The table below lists the transverse speed of sound, elastic constant C11 and mean nearest-neighbour distance of 7 crystals of space group I4/mmm. All values were calculated with SevenNet-l3i5+D3(BJ) in SevenNet.

| crystal | transverse speed of sound (km/s) | C11 (GPa) | mean nearest-neighbour distance (Å) |
|---|---|---|---|
| Na2La2Si3O10 | 3.628 | 164 | 1.890 |
| Li2MgSb2O7 | 3.820 | 321 | 2.021 |
| Sc4AlN5 | 5.896 | 421 | 2.123 |
| Zr4HfO10 | 3.659 | 357 | 2.209 |
| Na5Cl4F | 2.436 | 39 | 2.561 |
| Sr4Sb2O | 2.031 | 76 | 2.819 |
| Cs2SnI4Br2 | 0.995 | 21 | 3.064 |

For Sc4AlN5, the transverse speed of sound is highest in the table, at 5.896 km/s. For Cs2SnI4Br2, it is lowest, at 0.995 km/s. It can be seen that transverse speed of sound and elastic constant C11 mostly rise together: the crystals with a higher transverse speed of sound usually have a higher elastic constant C11. An exception to this tendency is formed by Li2MgSb2O7 and Zr4HfO10. The transverse speed of sound of Li2MgSb2O7 is higher (3.820 km/s against 3.659 km/s), yet its elastic constant C11 (321 GPa) is lower than that of Zr4HfO10 (357 GPa). Clearly different values of elastic constant C11 are obtained for Na2La2Si3O10 (164 GPa) and Zr4HfO10 (357 GPa), even though their transverse speed of sound is nearly the same (3.628 km/s and 3.659 km/s).